The table lists distance to the site's neighbours and change in volume per atom for 8 niobium-doped crystals. I calculated all values with PET-MAD-S 1.6 in UPET.

```
crystal,crystal structure,defect,mean distance to neighbours (Å),change in volume (%)
ReO3,ReO3 type,"Nb-doped, cell of 32 atoms",1.9309,1.357
W3MoO12,P4mm,"Nb-doped, cell of 32 atoms",1.9174,1.192
MoSi2,P6_222,"Nb-doped, cell of 27 atoms",2.6318,1.008
WMo3C4,Imm2,"Nb-doped, cell of 32 atoms",2.2476,0.760
HfTiSi4,P2/c,"Nb-doped, cell of 24 atoms",2.7244,0.387
TaMo3N4,P-6m2,"Nb-doped, cell of 32 atoms",2.1880,0.324
TaP,I4_1md,"Nb-doped, cell of 36 atoms",2.5376,0.141
ZrMo2,I4_1/amd,"Nb-doped, −0.8% biaxial strain in the (001) plane, cell of 24 atoms",3.1398,-0.602
```

Where the distance to the site's neighbours is larger, the change in volume per atom is mostly smaller. Nb-doped MoSi2 and Nb-doped TaMo3N4 go against this. Nb-doped MoSi2 has the larger distance to the site's neighbours (2.6318 Å against 2.1880 Å), yet its change in volume per atom is larger: 1.008 % against 0.324 %.